We calculated the density and volume per atom of 8 crystals of space group P6_3/mmc with PBE, running the calculations in Quantum ESPRESSO. The table gathers the results.

| crystal | density (g/cm³) | volume per atom (Å³) |
|---|---|---|
| Cu | 8.9 | 11.888 |
| BaReO3 | 8.0 | 15.438 |
| ZrAl2 | 4.5 | 17.707 |
| Ti3AlGe2 | 4.8 | 18.050 |
| Mg3Be | 1.8 | 18.575 |
| Cs2O | 4.8 | 32.343 |
| Cs2S | 4.1 | 39.997 |
| Cs2Se | 4.4 | 43.527 |

As a rough rule, crystals with a higher density tend to have a smaller volume per atom. Not every pair follows this rule. Cs2Se has a higher density than Mg3Be (4.4 g/cm³ against 1.8 g/cm³), yet its volume per atom is larger: 43.527 Å³ against 18.575 Å³. The higher density of Cs2Se comes from the mass of its atoms. They average 114.9 u, against 20.5 u for Mg3Be, and this more than makes up for the larger volume per atom of Cs2Se. In Cs2O 32.343 Å³, Cs2S 39.997 Å³, Cs2Se 43.527 Å³, a single element is replaced by the next one down its group each time, and the volume per atom goes up with each replacement.